# Surface energy, band gap and mean nearest-neighbour distance for films with (10-10) faces that contain phosphorus

For each of 6 films with (10-10) faces that contain phosphorus, the table gives surface energy, band gap and mean nearest-neighbour distance. These are PBEsol results obtained with Quantum ESPRESSO.

\begin{tabular}{lrrrrr}
\hline
crystal & crystal structure & film & surface energy (J/m²) & band gap (eV) & mean nearest-neighbour distance (Å) \\
\hline
NbMnP2(10-10) & P-3m1 & 11.3 Å & 1.769 & 0.00 & 2.34 \\
CaLiP(10-10) & P-62m & 6.0 Å & 1.107 & 0.74 & 2.64 \\
AlP(10-10) & wurtzite & 6.7 Å & 0.862 & 1.73 & 2.30 \\
Al6SbAs3P2(10-10) & P31m & 18.1 Å & 0.787 & 1.38 & 2.41 \\
Ga3As2P(10-10) & P6\_3mc & 10.2 Å & 0.628 & 0.95 & 2.38 \\
CaAgP(10-10) & P-62m & 12.0 Å & 1.115 & 0.00 & 2.67 \\
\hline
\end{tabular}

Similar surface energy, different band gap: CaLiP(10-10) (1.107 J/m², 0.74 eV) and CaAgP(10-10) (1.115 J/m², 0.00 eV). Crystals with a higher surface energy mostly have a smaller band gap. The tendency does not hold for AlP(10-10) and Ga3As2P(10-10). Although the surface energy of AlP(10-10) (0.862 J/m²) is higher than that of Ga3As2P(10-10) (0.628 J/m²), its band gap (1.73 eV) is larger than that of Ga3As2P(10-10) (0.95 eV).